A look at the maximum atomic spin moment, density of states near the Fermi level and defect formation energy of point defects in crystals that contain antimony

For this comparison I took 10 point defects in crystals that contain antimony and calculated their maximum atomic spin moment, density of states near the Fermi level and defect formation energy with PBEsol, using Quantum ESPRESSO.

| crystal | crystal structure | defect | max. spin moment of an atom (μB) | DOS within 0.4 eV of the Fermi level (states/eV per atom) | defect formation energy (eV) |
|---|---|---|---|---|---|
| MnPtSb | half-Heusler | Pt-on-Sb antisite, cell of 24 atoms | 3.80 | 0.4 | 1.71 |
| MnNiSb | half-Heusler | Sb vacancy, cell of 23 atoms | 3.64 | 0.4 | 4.21 |
| MnIrSb | half-Heusler | Ir-on-Mn antisite, cell of 24 atoms | 3.42 | 0.5 | 0.95 |
| Mn2Cu2SbAs | P4mm | As-on-Sb antisite, cell of 24 atoms | 3.27 | 0.4 | −0.67 |
| FeNi6Sb | P4/mmm | Ni vacancy (next to 4 Fe and 8 Ni), cell of 31 atoms | 2.95 | 0.8 | 2.06 |
| Cr2CoNiSb2 | R3m | Co vacancy, cell of 23 atoms | 2.80 | 0.8 | 0.70 |
| Fe4SbAs | P4mm | Sb-on-As antisite, cell of 24 atoms | 2.35 | 1.0 | 0.38 |
| CrSb2 | I4/mcm | Sb-on-Cr antisite, cell of 24 atoms | 2.21 | 0.7 | 1.73 |
| Co2Sb | P4/nmm | Sb vacancy, cell of 23 atoms | 1.49 | 1.4 | 2.85 |
| BaTi2Sb2S | P4/mmm | Ti vacancy, cell of 23 atoms | 0.64 | 0.8 | 0.63 |

If I sort the table by maximum atomic spin moment, the Pt-on-Sb antisite in MnPtSb comes out on top at 3.80 μB and the Ti vacancy in BaTi2Sb2S at the bottom at 0.64 μB. The maximum atomic spin moment and the density of states near the Fermi level largely move against each other: the larger the one, the lower the other, as a rule. The Ni vacancy in FeNi6Sb and the Sb-on-Cr antisite in CrSb2 break the pattern. With 2.95 μB, the Ni vacancy in FeNi6Sb has the larger maximum atomic spin moment (against 2.21 μB for the Sb-on-Cr antisite in CrSb2), while its density of states near the Fermi level of 0.8 states/eV per atom is higher than the 0.7 states/eV per atom of the Sb-on-Cr antisite in CrSb2. The 4 crystals that contain manganese have a mean maximum atomic spin moment of 3.53 μB, the others one of 2.07 μB. Each defect is neutral, and its energy is given for atoms exchanged with the pure elements.